The table below lists the electron–phonon coupling constant, transverse speed of sound, maximum zone-centre phonon frequency without LO shift and c-axis phonon-limited resistivity at 300 K of 8 crystals of four elements, all calculated with PBEsol in the unnamed plane-wave code.

| crystal | structure | electron–phonon coupling λ | transverse speed of sound (km/s) | max. phonon at Γ, no LO shift (cm⁻¹) | c-axis phonon-limited resistivity at 300 K (μΩ cm) |
|---|---|---|---|---|---|
| Sc3Al3Ga2Ru | P-62m | 0.3 | 3.73 | 381.4 | 23.75 |
| Al3NiPtRu | P4mm | 0.3 | 3.12 | 407.1 | 15.73 |
| HfNiRuSi2 | I-4m2 | 0.4 | 3.22 | 546.5 | 13.77 |
| HfAl2W3C2 | P3m1 | 0.4 | 3.19 | 694.1 | 461.95 |
| ZrHf2TaN4 | P3m1 | 0.4 | 3.67 | 667.3 | 11.52 |
| TiAlMo2C2 | P6_3/mmc | 0.5 | 4.54 | 725.8 | 83.68 |
| HfTi2CN2 | P3m1 | 0.6 | 4.75 | 648.2 | 20.65 |
| HfTaNb2C4 | P4/mmm | 0.7 | 4.49 | 652.6 | 17.55 |

The transverse speed of sound ranges from 3.12 km/s for Al3NiPtRu up to 4.75 km/s for HfTi2CN2. On the whole, the transverse speed of sound and the electron–phonon coupling constant go up together: a higher transverse speed of sound tends to come with a larger electron–phonon coupling constant. Sc3Al3Ga2Ru and HfAl2W3C2 do not follow this. The transverse speed of sound of Sc3Al3Ga2Ru is higher (3.73 km/s versus 3.19 km/s), but its electron–phonon coupling constant of 0.3 is smaller than the 0.4 of HfAl2W3C2. The 4 crystals that contain carbon have a mean transverse speed of sound of 4.24 km/s, the others one of 3.44 km/s. TiAlMo2C2 and HfTaNb2C4 have nearly the same transverse speed of sound (4.54 km/s and 4.49 km/s), but clearly different electron–phonon coupling constants (0.5 and 0.7).

Calculations like these don't tell us whether all of these crystals can actually be made, and some of them exist only on paper.